## Minimum direct gap, formation energy and mean nearest-neighbour distance across crystals that contain niobium

This data set contains 7 crystals that contain niobium. For each, VASP 6.6.1 with BEEF-vdW provides the calculated minimum direct gap, formation energy and mean nearest-neighbour distance.

```json
[
  {"crystal": "K2TaNbO6 (Cm)", "minimum direct gap (eV)": 2.767, "formation energy (eV/atom)": -2.653, "mean nearest-neighbour distance (Å)": 2.084},
  {"crystal": "Sr2NbAlO6 (Fm-3m)", "minimum direct gap (eV)": 3.030, "formation energy (eV/atom)": -3.091, "mean nearest-neighbour distance (Å)": 2.111},
  {"crystal": "LuNbO4 (I4_1/a)", "minimum direct gap (eV)": 3.817, "formation energy (eV/atom)": -3.211, "mean nearest-neighbour distance (Å)": 1.955},
  {"crystal": "Ca2NbAlO6 (Fm-3m)", "minimum direct gap (eV)": 3.040, "formation energy (eV/atom)": -3.040, "mean nearest-neighbour distance (Å)": 2.075},
  {"crystal": "Mg2NbAlO6 (Fm-3m)", "minimum direct gap (eV)": 1.674, "formation energy (eV/atom)": -2.458, "mean nearest-neighbour distance (Å)": 2.035},
  {"crystal": "K2TaNbO6 (Fm-3m)", "minimum direct gap (eV)": 1.826, "formation energy (eV/atom)": -2.641, "mean nearest-neighbour distance (Å)": 2.186},
  {"crystal": "NbAlPb2O6 (Fm-3m)", "minimum direct gap (eV)": 2.886, "formation energy (eV/atom)": -2.216, "mean nearest-neighbour distance (Å)": 2.130}
]
```

The data show a tendency for the minimum direct gap to fall as the formation energy rises, so crystals with a higher formation energy mostly show a smaller minimum direct gap. The tendency does not hold for NbAlPb2O6 and K2TaNbO6 (Fm-3m). Although NbAlPb2O6 has a higher formation energy (-2.216 eV/atom, against -2.641 eV/atom for K2TaNbO6 (Fm-3m)), its minimum direct gap of 2.886 eV is larger than the 1.826 eV of K2TaNbO6 (Fm-3m). The table's highest formation energy belongs to NbAlPb2O6 (-2.216 eV/atom), its lowest to LuNbO4 (-3.211 eV/atom).